Below are the net spin moment per atom, density of states near the Fermi level and Fermi velocity of 12 crystals that contain cobalt. They were calculated with RPBE. The program was SIESTA. The structures used here were not relaxed with the same method. Their relaxation had been done with PBE.

| crystal | structure | net moment per atom (μB) | DOS within 0.2 eV of the Fermi level (states/eV per atom) | mean Fermi velocity (×10⁵ m/s) |
|---|---|---|---|---|
| TaCrCo | P3m1 | 1.08 | 0.806 | 2.728 |
| CoAg | WC type | 0.91 | 0.994 | 3.422 |
| FeCoNi | Imm2 | 1.66 | 1.098 | 2.564 |
| TaCoRe | P3m1 | 0.72 | 0.951 | 3.311 |
| Al2CoCu | P4/mmm | 0.12 | 0.345 | 6.034 |
| HfCo | CsCl type | 0.45 | 0.663 | 4.093 |
| CoPt | P4/mmm | 1.15 | 1.144 | 3.688 |
| Co2NiMo | Pmm2 | 0.57 | 1.189 | 2.392 |
| CoPt | CsCl type | 1.18 | 1.623 | 2.456 |
| CoAg3 | P-6m2 | 0.46 | 0.706 | 4.563 |
| TiCo | CsCl type | 0.44 | 0.827 | 3.551 |
| In2Co | I4/mmm | 0.28 | 0.782 | 4.273 |

In most cases, the crystal with the higher density of states near the Fermi level also has the larger net spin moment per atom. Co2NiMo and TaCrCo form an exception. Co2NiMo has the higher density of states near the Fermi level of the two, with 1.189 states/eV per atom against 0.806 states/eV per atom. Its net spin moment per atom, however, is smaller, with 0.57 μB against 1.08 μB. No crystal in the table has a net spin moment per atom above that of FeCoNi, which is 1.66 μB. None has a net spin moment per atom below that of Al2CoCu, which is 0.12 μB.